### Calculated work function, density of states near the Fermi level and surface energy of films with (001) faces that contain silicon

This table holds work function, density of states near the Fermi level and surface energy of 15 films with (001) faces that contain silicon, all worked out by calculation in CP2K with PBEsol.

\begin{tabular}{lrrrrr}
\hline
crystal & crystal structure & film & work function (eV) & DOS within 0.2 eV of the Fermi level (states/eV per atom) & surface energy (J/m²) \\
\hline
Ta3Si4Ge2(001) & C222 & 13.2 Å & 4.496 & 0.60 & 2.638 \\
Ta2VSi6(001) & C222 & 13.0 Å & 4.251 & 0.68 & 2.626 \\
TiTaSi4(001) & P2/c & 4.1 Å & 3.989 & 0.62 & 2.537 \\
NbV2Si6(001) & C222 & 19.2 Å & 4.454 & 0.59 & 2.464 \\
Ni2Si(001) & Pnma & 14.0 Å & 4.499 & 0.47 & 2.366 \\
TiIrSi2(001) & P2\_1/m & 18.1 Å & 5.011 & 0.55 & 2.124 \\
TiSi2(001) & Fddd & 4.2 Å & 4.087 & 0.76 & 2.088 \\
Ta3SiGe5(001) & C2 & 20.1 Å & 4.593 & 0.56 & 1.895 \\
RhSi(001) & P2\_1/c & 10.2 Å & 4.901 & 0.31 & 1.855 \\
PtSi(001) & Pnma & 11.8 Å & 4.792 & 0.28 & 1.819 \\
ZrSi2(001) & Cmcm & 9.1 Å & 4.533 & 0.32 & 1.766 \\
WMo2Si2Ge4(001) & C2/m & 6.2 Å & 4.609 & 0.66 & 1.645 \\
LaMnSi2(001) & Cmcm & 8.0 Å & 3.677 & 0.62 & 1.539 \\
Pt2SiGe(001) & P2\_1/c & 7.3 Å & 4.847 & 0.36 & 1.498 \\
NiSi(001) & P2\_13 & 6.7 Å & 4.776 & 0.37 & 1.152 \\
\hline
\end{tabular}

A larger work function tends to go with a lower density of states near the Fermi level, though not in every case. Not every pair follows the tendency. TiIrSi2(001) has a larger work function than ZrSi2(001) (5.011 eV and 4.533 eV), but its density of states near the Fermi level is higher (0.55 states/eV per atom and 0.32 states/eV per atom). The 3 crystals that contain titanium have a mean density of states near the Fermi level of 0.64 states/eV per atom. The others average 0.48 states/eV per atom. Ta3Si4Ge2(001) (4.496 eV) and ZrSi2(001) (4.533 eV) are close in work function, yet their density of states near the Fermi level values, 0.60 states/eV per atom and 0.32 states/eV per atom, differ clearly. Of the crystals listed, TiSi2(001) has the highest density of states near the Fermi level (0.76 states/eV per atom). The lowest belongs to PtSi(001) (0.28 states/eV per atom).